The following table gives the distance to the site's neighbours, change in volume per atom and substitution energy for 8 point defects in crystals that contain germanium. The values are results of PET-MAD-S 1.6 calculations run in UPET.

| crystal | crystal structure | defect | mean distance to neighbours (Å) | change in volume (%) | substitution energy (eV) |
|---|---|---|---|---|---|
| SiGe | P3m1 | Sb-doped, cell of 32 atoms | 2.5717 | 1.560 | 0.732 |
| Al6Ge5 | R-3c | Sn-doped, cell of 44 atoms | 2.7477 | 1.208 | 0.615 |
| SiGe4Sn3 | Cm | Bi-doped, cell of 32 atoms | 2.7815 | 1.151 | 0.635 |
| NaGe3P3 | Pmc2_1 | As-doped, cell of 28 atoms | 2.4291 | 0.669 | 0.053 |
| Ge7Pb | Pmm2 | As-doped, cell of 32 atoms | 2.6381 | 0.556 | 0.036 |
| Li4ZnAg2Ge | R3m | Al-doped, cell of 32 atoms | 2.7048 | 0.283 | 0.405 |
| Si5Ge | C2/m | Ga-doped, cell of 36 atoms | 2.3992 | 0.206 | 0.227 |
| GeSn | R-3m | Ga-doped, cell of 28 atoms | 2.5377 | -1.941 | -0.188 |

Ordering the crystals by substitution energy shows that the change in volume per atom mostly follows. Those with a higher substitution energy usually have a larger change in volume per atom. Against this tendency, Al-doped Li4ZnAg2Ge has a higher substitution energy than As-doped NaGe3P3 (0.405 eV and 0.053 eV) but a smaller change in volume per atom (0.283 % and 0.669 %). The 3 crystals that contain silicon have a mean substitution energy of 0.531 eV, compared with 0.184 eV for the remaining ones. The highest substitution energy in the table belongs to Sb-doped SiGe (0.732 eV), whereas the lowest substitution energy is found for Ga-doped GeSn (-0.188 eV). Each defect is taken as neutral. The energies assume that atoms are exchanged with the pure elements.